# Crystals of space group Cm that contain palladium: formation energy and volume per atom

This section reports calculated formation energy and volume per atom for 11 crystals of space group Cm that contain palladium. All values come from PBE calculations carried out in VASP.

| crystal | formation energy (eV/atom) | volume per atom (Å³) |
|---|---|---|
| Ni2PdPtIr4Si8 | −0.6364 | 14.183 |
| Pd3Pt5Si4Ge4 | −0.5514 | 16.035 |
| Pd5Pt3Si4Ge4 | −0.5309 | 15.959 |
| Zr2Zn5Pd5 | −0.4082 | 16.471 |
| CoNi6PdSi4Ge4 | −0.4001 | 13.275 |
| Pd6Bi3SbSe4 | −0.3638 | 22.364 |
| Pd6BiSb3Se4 | −0.3607 | 21.716 |
| NiPd2RuSi8 | −0.2870 | 15.201 |
| Pd3Rh3Bi5Sb | −0.2519 | 22.107 |
| Co5NiPd | 0.0495 | 11.591 |
| NiAuPdPt | 0.0564 | 15.122 |

In this table the formation energy and the volume per atom vary without any obvious connection to one another. At 22.364 Å³, the volume per atom of Pd6Bi3SbSe4 exceeds that of every other entry, and at 11.591 Å³, the volume per atom of Co5NiPd is below all the rest.